All 13 crystals that contain gallium in the table were run with PBEsol in the unnamed plane-wave code, and the columns give band gap, effective hole mass, bulk modulus and volume per atom.

| crystal | structure | band gap (eV) | hole mass (mₑ) | bulk modulus (GPa) | volume per atom (Å³) |
|---|---|---|---|---|---|
| GaAlSb2 | I-42d | 0.7 | 0.105 | 53 | 28.9 |
| Ga2HgSe2 | C2/m | 1.0 | 0.234 | 21 | 26.3 |
| GaAuSiSe4 | I-4 | 1.1 | 0.268 | 40 | 24.2 |
| Al2GaIn3As3P3 | Cm | 0.5 | 0.127 | 68 | 24.0 |
| AlGaInP3 | C222 | 1.4 | 0.239 | 79 | 21.9 |
| GaP | R-3m | 0.7 | 0.218 | 78 | 20.2 |
| Al3GaInBP6 | Cm | 0.4 | 0.321 | 88 | 19.5 |
| Al2Ga3InAs4N2 | Cm | 0.7 | 0.503 | 92 | 18.7 |
| AlGaS3 | R3c | 1.6 | 0.600 | 99 | 17.5 |
| Y2GaInO6 | P-6m2 | 2.3 | 1.150 | 163 | 13.2 |
| Al2GaIn3N6 | Cm | 0.6 | 0.271 | 159 | 13.1 |
| Y3ScGa4In4N12 | P3m1 | 1.2 | 0.696 | 184 | 11.8 |
| AlGa2N3 | Imm2 | 2.4 | 0.466 | 193 | 11.1 |

The largest effective hole mass in the table belongs to Y2GaInO6 at 1.150 mₑ, and the smallest to GaAlSb2 at 0.105 mₑ. There is a tendency for effective hole mass and bulk modulus to rise together: where the effective hole mass is larger, the bulk modulus is usually higher too. GaAuSiSe4 goes against this: its effective hole mass is larger than that of GaP (0.268 mₑ against 0.218 mₑ), yet its bulk modulus is lower, 40 GPa against 78 GPa. The 4 crystals that contain phosphorus have a mean effective hole mass of 0.226 mₑ, the others one of 0.477 mₑ. Similar effective hole mass doesn't guarantee similar bulk modulus. For GaAuSiSe4 and Al2GaIn3N6, the effective hole mass is 0.268 mₑ and 0.271 mₑ, while the bulk modulus is 40 GPa and 159 GPa.

Measured band gaps are usually larger than those from PBEsol.